The table below lists mean nearest-neighbour distance and minimum direct gap for 15 crystals that contain sulfur, calculated with PBEsol in VASP 6.6.1. Unlike the other columns, mean atomic mass follows from the formula and was not calculated.

| crystal | structure | mean nearest-neighbour distance (Å) | mean atomic mass (u) | minimum direct gap (eV) |
|---|---|---|---|---|
| Li2S | P6_3/mmc | 2.29 | 15 | 3.483 |
| KInP2S7 | C2 | 2.20 | 40 | 2.083 |
| HgSO4 | Pmn2_1 | 1.61 | 49 | 1.835 |
| ZnS | P6_422 | 2.36 | 49 | 1.703 |
| Ga2S3 | Imm2 | 2.25 | 47 | 1.534 |
| YbPbS2 | R-3m | 2.83 | 111 | 1.489 |
| LaYAl2S6 | R32 | 2.45 | 47 | 1.343 |
| MgPbS2 | R-3m | 2.72 | 74 | 1.296 |
| ZnCuAgSiS4 | I-4 | 2.23 | 49 | 1.110 |
| Zr2HfTiS8 | Amm2 | 2.42 | 55 | 1.064 |
| MgCd5Se3S3 | Pm | 2.53 | 77 | 0.921 |
| AlGaCu2Se2S2 | C2 | 2.31 | 56 | 0.885 |
| MgSnSeS | R3m | 2.74 | 64 | 0.569 |
| Cd5TeS4 | I-4m2 | 2.56 | 82 | 0.464 |
| HfS2 | rutile | 2.49 | 81 | 0.275 |

Mean nearest-neighbour distance ranges from 1.61 Å for HgSO4 to 2.83 Å for YbPbS2. There is a positive tendency between mean atomic mass and mean nearest-neighbour distance. Where the mean atomic mass is higher, the mean nearest-neighbour distance is mostly larger too. The tendency breaks for HgSO4 and Li2S. Although the mean atomic mass of HgSO4 (49 u) is higher than that of Li2S (15 u), the mean nearest-neighbour distance of HgSO4 (1.61 Å) is smaller than that of Li2S (2.29 Å).